### Table of density, formation energy and volume per atom: crystals that contain silver

We ran r2SCAN calculations in VASP 6.6.1 for 9 crystals that contain silver, and the table shows the resulting density, formation energy and volume per atom. No calculation was needed for the mean atomic mass, because it is set by the formula of each crystal.

| crystal | structure | density (g/cm³) | formation energy (eV/atom) | mean atomic mass (u) | volume per atom (Å³) |
|---|---|---|---|---|---|
| V3Ag | Cu3Au type | 7.56 | 0.38 | 65.17 | 14.31 |
| NbAg | P4/mmm | 9.65 | 0.29 | 100.39 | 17.28 |
| Li3ZnAg4 | Im-3m | 7.08 | -0.17 | 64.71 | 15.18 |
| ZnAg2HgAs2S6 | P1 | 5.21 | -0.30 | 68.66 | 21.89 |
| InAgO | P4_222 | 6.48 | -0.34 | 79.56 | 20.37 |
| Y4CdAgHg2 | R-3m | 8.08 | -0.50 | 122.14 | 25.12 |
| AlAgHg2S4 | I-42m | 5.85 | -0.55 | 83.03 | 23.56 |
| Tl2AgBiCl6 | Fm-3m | 5.14 | -1.04 | 93.83 | 30.29 |
| CsAg2BrCl2 | Cmcm | 4.33 | -1.13 | 83.24 | 31.94 |

Looking at volume per atom and formation energy side by side, most crystals with a larger volume per atom show a lower formation energy. One exception is NbAg. Its volume per atom is larger than that of Li3ZnAg4 (17.28 Å³ against 15.18 Å³), yet its formation energy is higher (0.29 eV/atom against -0.17 eV/atom). At the upper end of the volume per atom range is CsAg2BrCl2, with 31.94 Å³. At the lower end is V3Ag, with 14.31 Å³.